This log entry collects the band gaps of 9 crystals that contain lutetium, calculated at the vdW-DF-C09 level in SIESTA 5.4.2. For the structures, a prior PBE relaxation was used. For reference, the mean atomic mass is read off the formula rather than calculated.

\begin{tabular}{lrrr}
\hline
crystal & structure & band gap (eV) & mean atomic mass (u) \\
\hline
NaLuO2 & I4\_1/amd & 3.870 & 57.49 \\
La2LuYO6 & Pm & 3.857 & 63.77 \\
La2LuScO6 & Pm & 3.618 & 59.37 \\
LaLuAl2O6 & P-3m1 & 3.143 & 46.38 \\
LuYO3 & I4/mcm & 1.823 & 62.37 \\
LuScO3 & I4/mcm & 0.650 & 53.58 \\
LuAuSn & half-Heusler & 0.000 & 163.55 \\
LuScTi2O6 & P-3m1 & 0.000 & 41.17 \\
LuInAg2 & Heusler & 0.000 & 126.38 \\
\hline
\end{tabular}

The 3 crystals that contain lanthanum have a mean band gap of 3.539 eV, against 1.057 eV for the rest. Knowing the band gap of a crystal here says little about its mean atomic mass.

Whether every crystal listed here can actually be made is not settled by calculations like these, and some are known only on paper.